### Computed change in volume per atom and distance to the site's neighbours of point defects in crystals that contain phosphorus

This data set lists the change in volume per atom and distance to the site's neighbours of 7 point defects in crystals that contain phosphorus, all calculated with GFN1-xTB in tblite.

| crystal | crystal structure | defect | change in volume (%) | mean distance to neighbours (Å) |
|---|---|---|---|---|
| In7As4P3 | R3 | Te-doped, cell of 28 atoms | 2.123 | 2.85 |
| Al2In3P5 | R3m | Sb-doped, cell of 30 atoms | 0.684 | 2.73 |
| In2AsP | Cm | 11.1% Se, −1.5% biaxial strain in the (10-10) plane | 1.215 | 2.66 |
| Al3AsP2 | P3m1 | Se-doped, cell of 24 atoms | 3.252 | 2.51 |
| Al2Ga3As2P3 | Cm | 16.7% Mg | 0.328 | 2.50 |
| Al3Ga4P7 | R3m | 25% Si | −0.905 | 2.34 |
| AlGa3As2P2 | Pm | 16.7% Si, +1.6% biaxial strain in the (001) plane | −0.134 | 2.30 |

The distance to the site's neighbours and the change in volume per atom tend to go together in this table: a larger distance to the site's neighbours usually comes with a larger change in volume per atom. Compare Sb-doped Al2In3P5 with Se-doped Al3AsP2. Although Sb-doped Al2In3P5 has the larger distance to the site's neighbours (2.73 Å, against 2.51 Å for Se-doped Al3AsP2), its change in volume per atom of 0.684 % is smaller than the 3.252 % of Se-doped Al3AsP2. If the table is split into the 3 crystals that contain indium and the rest, the mean distance to the site's neighbours is 2.75 Å for the first group and 2.41 Å for the second.